## The effective electron mass and minimum direct gap of crystals that contain fluorine, as calculated

The table below gives the effective electron mass and minimum direct gap of 11 crystals that contain fluorine, as calculated with GLLB-SC in GPAW 26.7.0. Structural relaxation had been carried out beforehand with PBEsol.

\begin{tabular}{lrrr}
\hline
crystal & structure & electron mass (mₑ) & minimum direct gap (eV) \\
\hline
Rb2SiF6 & Fm-3m & 0.60 & 13.5 \\
SrF2 & fluorite & 0.57 & 13.0 \\
AlF3 & R-3c & 0.61 & 13.5 \\
NaF & rock salt & 0.66 & 12.3 \\
GaF3 & R-3c & 0.57 & 9.0 \\
BaF2 & fluorite & 0.52 & 12.8 \\
Mg3Br4F2 & I4/mmm & 0.44 & 6.8 \\
BeF2 & P3\_121 & 0.72 & 14.7 \\
RbBe2BO3F2 & R32 & 0.60 & 11.0 \\
InF3 & R-3c & 0.58 & 7.9 \\
SrIF & P6\_3/mmc & 0.47 & 6.4 \\
\hline
\end{tabular}

The effective electron mass ranges from 0.44 mₑ for Mg3Br4F2 to 0.72 mₑ for BeF2. Where the minimum direct gap is larger, the effective electron mass is mostly larger too. An exception is seen with SrF2 and RbBe2BO3F2: SrF2 has the larger minimum direct gap (13.0 eV against 11.0 eV), yet its effective electron mass (0.57 mₑ) is smaller than that of RbBe2BO3F2 (0.60 mₑ). A further exception is found for BaF2 and InF3: BaF2 has the larger minimum direct gap (12.8 eV against 7.9 eV), yet its effective electron mass is smaller than that of InF3 (0.52 mₑ against 0.58 mₑ). When one element is exchanged for heavier members of the same group, as in AlF3 0.61 mₑ, GaF3 0.57 mₑ, InF3 0.58 mₑ, the effective electron mass does not rise or fall throughout.